Calculated mean nearest-neighbour distance and density for crystals that contain oxygen

Here we look at 13 crystals that contain oxygen. For each one, the table gives the mean nearest-neighbour distance and density, calculated with PBEsol+U using Quantum ESPRESSO 7.5.

| crystal | mean nearest-neighbour distance (Å) | density (g/cm³) |
|---|---|---|
| ZrTiPb2O6 (P4mm) | 2.07 | 8.0 |
| SrHfO3 (cubic perovskite) | 2.22 | 7.5 |
| InCuO2 (R-3m) | 1.93 | 6.4 |
| GaIn2Cu3O6 (P-3m1) | 1.92 | 6.4 |
| BaTiO3 (P4mm) | 2.13 | 6.1 |
| LiPtClO6 (P312) | 1.81 | 5.9 |
| ZnAlGaO4 (R3m) | 1.93 | 5.2 |
| MgZn3O4 (Pmm2) | 1.97 | 5.0 |
| GeO2 (P3_121) | 1.75 | 4.3 |
| LiNiClO6 (P312) | 1.74 | 3.8 |
| CsVMo2O8 (P-3m1) | 1.90 | 3.8 |
| TiGe2O6 (C2) | 1.76 | 3.5 |
| Ti2GeO6 (C222) | 1.78 | 2.6 |

Of all the crystals in the table, SrHfO3 has the largest mean nearest-neighbour distance, at 2.22 Å, and LiNiClO6 has the smallest mean nearest-neighbour distance, at 1.74 Å. Comparing any two crystals in the table, the one with the larger mean nearest-neighbour distance will usually have the higher density too. This is a general pattern rather than a rule without exceptions. One exception is given by MgZn3O4 and GaIn2Cu3O6, with values of mean nearest-neighbour distance of 1.97 Å and 1.92 Å and values of density of 5.0 g/cm³ and 6.4 g/cm³. Here the crystal with the larger mean nearest-neighbour distance, MgZn3O4, has the lower density.